**Mean nearest-neighbour distance, density of states near the Fermi level, formation energy and density of crystals that contain tantalum**

This memo covers 12 crystals that contain tantalum. Their mean nearest-neighbour distance, density of states near the Fermi level, formation energy and density come from LDA calculations run in SIESTA and are given in the table that follows.

```
crystal	mean nearest-neighbour distance (Å)	DOS within 0.2 eV of the Fermi level (states/eV per atom)	formation energy (eV/atom)	density (g/cm³)
TaMo3N4 (P2/m)	2.1593	0.46	-1.236	11.1
TaVSiC (R3m)	2.1952	0.87	-0.475	9.1
Ta3NbSiC3 (Immm)	2.2202	0.43	-0.259	12.0
TaS2 (R-3m)	2.4430	0.47	-1.302	7.4
TiTaVSi6 (P2)	2.4960	0.29	-0.611	6.2
HfTa2WSi4 (Pm)	2.5215	0.47	-0.469	11.6
TaMoSe4 (P2/m)	2.5571	0.53	-0.627	8.2
TaPtAs2Br2 (Pm)	2.5652	0.35	-0.461	8.8
Ta3VSi4 (Pmm2)	2.5663	0.40	-0.346	10.0
Ta2MoSi6 (I4/mmm)	2.6203	0.22	-0.519	8.4
Ta3Pd2 (I4/mmm)	2.7091	0.68	-0.321	15.7
TaCu (WC type)	2.7202	0.63	0.267	14.1
```

Sorting by formation energy and by density gives broadly similar orders, since crystals with a higher formation energy tend to have a higher density. TaPtAs2Br2 and TaMo3N4 go against this tendency. The formation energy of TaPtAs2Br2 (-0.461 eV/atom) is higher than that of TaMo3N4 (-1.236 eV/atom), yet its density (8.8 g/cm³) is lower than the density of TaMo3N4 (11.1 g/cm³). The highest density in the table belongs to Ta3Pd2, and the lowest density belongs to TiTaVSi6.

Expect LDA volumes to be a little too small and the corresponding densities a little too large.